The following 13 crystals that contain calcium are listed with their minimum direct gap, density and mean nearest-neighbour distance, as calculated with SCAN in the program GPAW 26.7.0. The mean atomic mass in the table is not a result of the calculations but follows directly from the chemical formula.

```
crystal      structure  minimum direct gap (eV)  mean atomic mass (u)  density (g/cm³)  mean nearest-neighbour distance (Å)
Ca2Si     antifluorite                    0.799                 36.08             1.97                               3.0963
CaC2            I4/mmm                    2.717                 21.37             2.24                               1.6900
CaS          rock salt                    3.654                 36.07             2.60                               2.8449
Ca4GeBr4         P-43m                    0.694                 61.40             2.89                               2.9299
CaLiAs           P-6m2                    1.547                 40.65             3.15                               2.7070
Ca2SeS          P4/mmm                    2.662                 47.80             3.23                               2.9071
CaF2          fluorite                    8.229                 26.02             3.25                               2.3497
CaMg2As2         P-3m1                    2.299                 47.71             3.41                               2.7276
Ca3ZnO4           Imm2                    2.696                 31.20             3.43                               2.1608
CaCdAsCl         P-6m2                    0.245                 65.72             3.85                               2.6898
CaZn2P2          P-3m1                    1.393                 46.56             4.10                               2.5168
SrCaO2            R-3m                    4.141                 39.92             4.29                               2.4675
CaTaNO2         P4/mmm                    0.781                 53.41             6.99                               2.1522
```

Of the crystals in the table, CaF2 has the largest minimum direct gap at 8.229 eV, and CaCdAsCl has the smallest, at 0.245 eV. The mean atomic mass and the minimum direct gap broadly move in opposite directions: where the mean atomic mass is higher, the minimum direct gap is mostly smaller. One counterexample is Ca2SeS, whose mean atomic mass of 47.80 u is higher than that of Ca2Si (36.08 u), although its minimum direct gap, 2.662 eV, is larger than the 0.799 eV of Ca2Si. The same holds for SrCaO2 and Ca3ZnO4: although SrCaO2 has a higher mean atomic mass, 39.92 u compared with 31.20 u, its minimum direct gap (4.141 eV) is larger than that of Ca3ZnO4 (2.696 eV).